Calculations with r2SCAN+SOC in the unnamed code gave density and volume per atom for 9 crystals of space group P6_3mc. The results are listed below. The mean atomic mass comes from the formula, not from the calculations. Some of these crystals exist only on paper. Calculations of this kind cannot tell which ones can be made.

| crystal | density (g/cm³) | mean atomic mass (u) | volume per atom (Å³) |
|---|---|---|---|
| WMo3N4 | 10.9 | 65.96 | 10.1 |
| GeC | 5.9 | 42.32 | 11.9 |
| TaAlMoC | 9.5 | 78.97 | 13.8 |
| TiTaAlC | 7.9 | 66.95 | 14.0 |
| ZrTaAlC | 8.3 | 77.79 | 15.6 |
| ZnHgS2 | 6.1 | 82.52 | 22.5 |
| LaAuGe | 9.5 | 136.17 | 23.8 |
| ZnHgSe2 | 6.8 | 105.98 | 25.8 |
| HgZnTe2 | 6.8 | 130.29 | 31.7 |

Sorted by volume per atom, the crystals show a mostly rising mean atomic mass. A crystal with a larger volume per atom usually has a higher mean atomic mass. GeC does not follow this. Its volume per atom is larger than that of WMo3N4, 11.9 Å³ against 10.1 Å³. Yet its mean atomic mass is lower: 42.32 u against 65.96 u. Of the crystals in the table, 3 contain zinc. Mean volume per atom of this group: 26.7 Å³. Mean volume per atom of the others: 14.9 Å³. HgZnTe2 has the largest volume per atom in the table, 31.7 Å³. The smallest volume per atom belongs to WMo3N4, with 10.1 Å³.